Table of electron affinity, band gap and ionisation energy: films that contain oxygen

Below are electron affinity, band gap and ionisation energy for 13 films that contain oxygen. The values come from HSE06@PBE calculations run in GPAW 26.7.0. All crystals were relaxed with r2SCAN first.

```json
[
  {"crystal": "GeSnO4(100)", "crystal structure": "P-42_1m", "film": "9.2 Å", "electron affinity (eV)": 5.975, "band gap (eV)": 3.34, "ionisation energy (eV)": 9.3},
  {"crystal": "ZnO(100)", "crystal structure": "P4_2/mnm", "film": "8.3 Å", "electron affinity (eV)": 4.160, "band gap (eV)": 2.91, "ionisation energy (eV)": 7.1},
  {"crystal": "PbHBrO(100)", "crystal structure": "Pnma", "film": "7.3 Å", "electron affinity (eV)": 3.366, "band gap (eV)": 3.88, "ionisation energy (eV)": 7.2},
  {"crystal": "Ga2O3(0001)", "crystal structure": "R-3c", "film": "4.5 Å", "electron affinity (eV)": 3.322, "band gap (eV)": 4.01, "ionisation energy (eV)": 7.3},
  {"crystal": "SiGeO4(001)", "crystal structure": "P2/c", "film": "4.7 Å", "electron affinity (eV)": 3.207, "band gap (eV)": 5.87, "ionisation energy (eV)": 9.1},
  {"crystal": "TaNbO5(010)", "crystal structure": "P2_1/m", "film": "5.7 Å", "electron affinity (eV)": 3.101, "band gap (eV)": 4.24, "ionisation energy (eV)": 7.3},
  {"crystal": "BaWO4(110)", "crystal structure": "I4_1/amd", "film": "5.7 Å", "electron affinity (eV)": 2.019, "band gap (eV)": 6.19, "ionisation energy (eV)": 8.2},
  {"crystal": "NaSbO2(001)", "crystal structure": "C2/c", "film": "4.4 Å", "electron affinity (eV)": 2.017, "band gap (eV)": 3.67, "ionisation energy (eV)": 5.7},
  {"crystal": "BaO2(001)", "crystal structure": "I4/mmm", "film": "6.9 Å", "electron affinity (eV)": 1.486, "band gap (eV)": 4.17, "ionisation energy (eV)": 5.7},
  {"crystal": "Na2Be2O3(001)", "crystal structure": "P2_1/c", "film": "12.3 Å", "electron affinity (eV)": 1.372, "band gap (eV)": 4.59, "ionisation energy (eV)": 6.0},
  {"crystal": "NaHO(010)", "crystal structure": "P2_1/m", "film": "6.7 Å", "electron affinity (eV)": 1.317, "band gap (eV)": 4.29, "ionisation energy (eV)": 5.6},
  {"crystal": "Li2SiO3(110)", "crystal structure": "Cmc2_1", "film": "14.0 Å", "electron affinity (eV)": 1.193, "band gap (eV)": 5.84, "ionisation energy (eV)": 7.0},
  {"crystal": "CsRbO2(100)", "crystal structure": "Imm2", "film": "8.4 Å", "electron affinity (eV)": 0.820, "band gap (eV)": 2.35, "ionisation energy (eV)": 3.2}
]
```

Electron affinity and ionisation energy tend to rise together. A larger electron affinity usually comes with a higher ionisation energy. The tendency does not always hold. For ZnO(100), the electron affinity is larger than for BaWO4(110) (4.160 eV against 2.019 eV), and still its ionisation energy is lower (7.1 eV against 8.2 eV). GeSnO4(100) has the highest ionisation energy in the table, 9.3 eV. CsRbO2(100) has the lowest, 3.2 eV.